**Crystals that contain cobalt: formation energy, density and mean nearest-neighbour distance**

Below you will find 14 crystals that contain cobalt, together with their formation energy, density and mean nearest-neighbour distance. These numbers were calculated using VASP and PBEsol.

| crystal | structure | formation energy (eV/atom) | density (g/cm³) | mean nearest-neighbour distance (Å) |
|---|---|---|---|---|
| ZrCo6Si2Pb4 | P-6m2 | 0.088 | 11.173 | 2.580 |
| Co2NiPtSi8 | C2/m | -0.553 | 6.163 | 2.305 |
| Ga6CoIr | Pmn2_1 | -0.336 | 8.555 | 2.374 |
| Ta4Co7Cu | C2/m | -0.202 | 13.491 | 2.467 |
| Co3Ni4Ge4 | P3m1 | -0.256 | 8.922 | 2.338 |
| MnCo2Ni4PtB8 | Cm | -0.328 | 8.796 | 1.939 |
| Li4Fe3CoS8 | R-3m | -0.761 | 3.799 | 2.338 |
| Co4NiSn10 | I4/mmm | -0.169 | 8.555 | 2.642 |
| InCo3SnS2 | R-3m | -0.464 | 7.489 | 2.283 |
| CoNiSn | P3m1 | -0.063 | 9.841 | 2.495 |
| CoPdSi2 | Pmc2_1 | -0.646 | 7.149 | 2.301 |
| CoCuSn8 | C222 | -0.075 | 7.930 | 2.675 |
| Co3Ir2Si10 | R-3m | -0.557 | 6.873 | 2.301 |
| TaCo7 | P4/mmm | -0.079 | 11.113 | 2.447 |

The largest mean nearest-neighbour distance in this table is that of CoCuSn8, 2.675 Å, while the smallest is that of MnCo2Ni4PtB8, 1.939 Å. There is a tendency here: the higher the formation energy, the larger the mean nearest-neighbour distance. It does not hold for every pair. Compared with Li4Fe3CoS8, MnCo2Ni4PtB8 has the higher formation energy (-0.328 eV/atom against -0.761 eV/atom), yet its mean nearest-neighbour distance of 1.939 Å is smaller than the 2.338 Å of Li4Fe3CoS8.

Calculations of this kind do not tell us whether all of these crystals can actually be made, and some exist only on paper.